### Change in volume per atom, substitution energy and distance to the site's neighbours of boron-doped crystals

The table lists the change in volume per atom, substitution energy and distance to the site's neighbours of 6 boron-doped crystals. All values were calculated with PET-OMat-S in UPET 0.3.1.

```
crystal  crystal structure                     defect  change in volume (%)  substitution energy (eV)  mean distance to neighbours (Å)
Si4GeC3              P-43m  B-doped, cell of 32 atoms                  −3.7                      −2.1                           1.9358
Si5C3                P-43m  B-doped, cell of 32 atoms                  −3.4                      −1.7                           1.9367
NbMoCN              P6_3mc  B-doped, cell of 32 atoms                   0.6                       0.5                           2.2536
CN                    Pnnm  B-doped, cell of 32 atoms                   0.9                      −2.7                           1.5312
Sc2C             CdI2 type  B-doped, cell of 27 atoms                   1.6                       1.3                           2.3483
GeSiC2               P-4m2  B-doped, cell of 32 atoms                   1.6                       1.7                           1.9551
```

Crystals with a larger distance to the site's neighbours mostly have a higher substitution energy as well. This is a trend, not a strict rule. B-doped NbMoCN does not fit the trend when compared with B-doped GeSiC2. It has the larger distance to the site's neighbours of the two (2.2536 Å and 1.9551 Å). However, its substitution energy is lower (0.5 eV and 1.7 eV). The highest substitution energy belongs to B-doped GeSiC2, with 1.7 eV. The lowest substitution energy belongs to B-doped CN, with −2.7 eV. A similar distance to the site's neighbours does not mean a similar substitution energy. B-doped Si4GeC3 and B-doped GeSiC2 have 1.9358 Å and 1.9551 Å for distance to the site's neighbours. For substitution energy they have −2.1 eV and 1.7 eV. All defects here are neutral. The energies assume that atoms are exchanged with the pure elements.